Calculations with SevenNet-0 in SevenNet give the distance to the site's neighbours, substitution energy and change in volume per atom shown here. The set holds 10 zinc-doped crystals.

\begin{tabular}{lrrrrr}
\hline
crystal & crystal structure & defect & mean distance to neighbours (Å) & substitution energy (eV) & change in volume (\%) \\
\hline
Al & fcc & Zn-doped, cell of 27 atoms & 2.85 & 0.07 & -0.11 \\
WN & WC type & Zn-doped, cell of 36 atoms & 2.25 & 0.78 & -0.17 \\
CdS & NiAs type & Zn-doped, cell of 36 atoms & 2.67 & 0.17 & -1.12 \\
InCuSe2 & I-42d & Zn-doped, cell of 32 atoms & 2.50 & -0.09 & -1.72 \\
Al3Rh & P4/mmm & Zn-doped, cell of 32 atoms & 2.73 & 2.52 & 0.79 \\
Mg2Al3GaO8 & C2/m & Zn-doped, cell of 28 atoms & 2.09 & 2.93 & 0.49 \\
FeNi3 & Cu3Au type & Zn-doped, cell of 32 atoms & 2.51 & -0.35 & 0.18 \\
Pt2Si3 & P6\_3/mmc & Zn-doped, cell of 30 atoms & 2.67 & 1.68 & 1.43 \\
GaAlP2 & P3m1 & Zn-doped, cell of 36 atoms & 2.39 & 0.85 & 0.22 \\
LiMg7 & P-6m2 & Zn-doped, +0.5\% biaxial strain in the (0001) plane, cell of 24 atoms & 3.11 & -0.09 & -1.43 \\
\hline
\end{tabular}

Change in volume per atom spans from −1.72 % for Zn-doped InCuSe2 to 1.43 % for Zn-doped Pt2Si3. So Zn-doped Pt2Si3 has the largest change in volume per atom and Zn-doped InCuSe2 the smallest change in volume per atom. Look at substitution energy and change in volume per atom side by side. A higher substitution energy usually comes with a larger change in volume per atom. Zn-doped CdS goes against this. Its substitution energy is higher than that of Zn-doped FeNi3, 0.17 eV against −0.35 eV. Yet its change in volume per atom is smaller: −1.12 % against 0.18 %. The defects are neutral. Their energies are for atoms exchanged with the pure elements.